## Basal-plane lattice thermal conductivity at 300 K and density for a set of crystals of space group I-42m that contain sulfur

Each row is one of 6 crystals of space group I-42m that contain sulfur. The columns give the basal-plane lattice thermal conductivity at 300 K and density. These were calculated in the unnamed code with r2SCAN.

```
crystal	basal-plane lattice thermal conductivity at 300 K (W/(m K))	density (g/cm³)
Zn2GaCuS4	15	4.27
Zn2InCuS4	13	4.46
Zn2AlCuS4	12	3.83
Cu2ZnSnS4	10	4.60
Cu3SbS4	7	4.72
Cu2HgSnS4	2	5.59
```

- Crystals with a higher density mostly have a lower basal-plane lattice thermal conductivity at 300 K.
- One exception is Zn2GaCuS4. It has a higher density than Zn2AlCuS4 (4.27 g/cm³ against 3.83 g/cm³), but a higher basal-plane lattice thermal conductivity at 300 K (15 W/(m K) against 12 W/(m K)).
- The density ranges from 3.83 g/cm³ for Zn2AlCuS4 to 5.59 g/cm³ for Cu2HgSnS4.
- Consider Zn2AlCuS4 3.83 g/cm³, Zn2GaCuS4 4.27 g/cm³, Zn2InCuS4 4.46 g/cm³. One element goes down a group from each crystal to the next. The density rises every time.